# Notes on mean nearest-neighbour distance, shear modulus and bulk modulus of crystals of two elements

This table holds the mean nearest-neighbour distance, shear modulus and bulk modulus of 12 crystals of two elements, calculated with PBEsol+D3(BJ) in GPAW 26.7.0.

| crystal | structure | mean nearest-neighbour distance (Å) | shear modulus (GPa) | bulk modulus (GPa) |
|---|---|---|---|---|
| SrHg | CsCl type | 3.338 | 20.5 | 39.10 |
| LiH | rock salt | 1.956 | 50.9 | 41.87 |
| Li2S | P6_3/mmc | 2.271 | 27.5 | 45.23 |
| GaBi | zinc blende | 2.707 | 21.9 | 47.30 |
| Li2S | antifluorite | 2.421 | 35.6 | 47.35 |
| Li2S | Pnma | 2.385 | 30.9 | 50.00 |
| ZnTe | zinc blende | 2.592 | 24.9 | 56.08 |
| ZnSe | zinc blende | 2.415 | 28.9 | 70.77 |
| ZnS | zinc blende | 2.299 | 34.5 | 84.46 |
| ZnO | zinc blende | 1.959 | 37.4 | 151.53 |
| TeO2 | rutile | 2.135 | 48.4 | 166.05 |
| ZnO | rock salt | 2.118 | 76.9 | 199.55 |

Sorting by mean nearest-neighbour distance roughly reverses the order by shear modulus, since larger mean nearest-neighbour distances tend to come with lower shear moduli. An exception is Li2S (antifluorite): its mean nearest-neighbour distance is larger than that of Li2S (P6_3/mmc) (2.421 Å against 2.271 Å), yet its shear modulus is higher (35.6 GPa against 27.5 GPa).